This entry collects maximum gap near the Fermi level and defect formation energy of 9 point defects in crystals that contain germanium, each obtained with r2SCAN in GPAW 26.7.0.

```
crystal,crystal structure,defect,max. gap near the Fermi level (eV),defect formation energy (eV)
Si6Ge5C,Cm,"He interstitial, cell of 37 atoms",0.440,1.246
Ge6Te5Se,Cm,"Ge-on-Te antisite (site 3 of 5), cell of 36 atoms",0.465,1.583
Ge2SiN4,I-42d,"Si vacancy, cell of 27 atoms",1.471,10.459
SiGe,wurtzite,"Ar interstitial, cell of 37 atoms",0.642,4.620
GeSnO4,P2/c,"Sn vacancy, cell of 23 atoms",1.120,11.706
Si5GeSn2,Cmm2,"Si-on-Sn antisite, cell of 32 atoms",0.424,-0.275
Ge2PbTe2Se,P3m1,"Ge-on-Pb antisite, cell of 24 atoms",0.700,0.875
Si5Ge,Imm2,"Ge interstitial, cell of 31 atoms",0.724,4.475
SiGe4,C2/m,"Si-on-Ge antisite (site 3 of 4), cell of 30 atoms",0.690,0.048
```

Among these crystals, the largest maximum gap near the Fermi level belongs to the Si vacancy in Ge2SiN4 and the smallest maximum gap near the Fermi level to the Si-on-Sn antisite in Si5GeSn2. As a rule, though not strictly, maximum gaps near the Fermi level and defect formation energies rise together in this table. The Ge-on-Pb antisite in Ge2PbTe2Se and the Ge-on-Te antisite in Ge6Te5Se go against this tendency: the Ge-on-Pb antisite in Ge2PbTe2Se has the larger maximum gap near the Fermi level (0.700 eV against 0.465 eV), yet its defect formation energy is lower (0.875 eV against 1.583 eV). The defects are neutral, and their energies are for atoms exchanged with the pure elements.